Crystals of four elements: density and Fermi velocity

For 14 crystals of four elements, the density and Fermi velocity were calculated with r2SCAN, using the unnamed code, and are given below.

```
crystal,density (g/cm³),mean Fermi velocity (×10⁵ m/s)
TiCuAgW (P4mm),11.0,4.22
AgIrWMo (Pmm2),15.7,4.10
AlBPN (Pmm2),3.1,8.48
HfNbSiC (P4/mmm),8.7,5.25
TiAlNiCu (F-43m),6.3,3.29
AlWCO (P3m1),8.5,3.23
TiTaCN (Pmm2),9.8,2.81
TaMoAsC (P3m1),11.1,3.02
ZnCuAgPt (Pmm2),12.4,9.16
ZnPbSeS (P4/mmm),6.8,7.76
ZrMoSiC (R3m),6.5,3.03
CdGeAsP (R3m),4.9,3.76
ZrRuSiN (R3m),6.7,2.93
TiCuAgRu (P4mm),9.1,4.04
```

The highest Fermi velocity in the table, 9.16 ×10⁵ m/s, was found for ZnCuAgPt. The lowest, 2.81 ×10⁵ m/s, was found for TiTaCN. In this set of crystals, the density gave no clear indication of the Fermi velocity. Similar densities did not mean similar Fermi velocities. ZnPbSeS and ZrRuSiN had densities of 6.8 g/cm³ and 6.7 g/cm³ but Fermi velocities of 7.76 ×10⁵ m/s and 2.93 ×10⁵ m/s.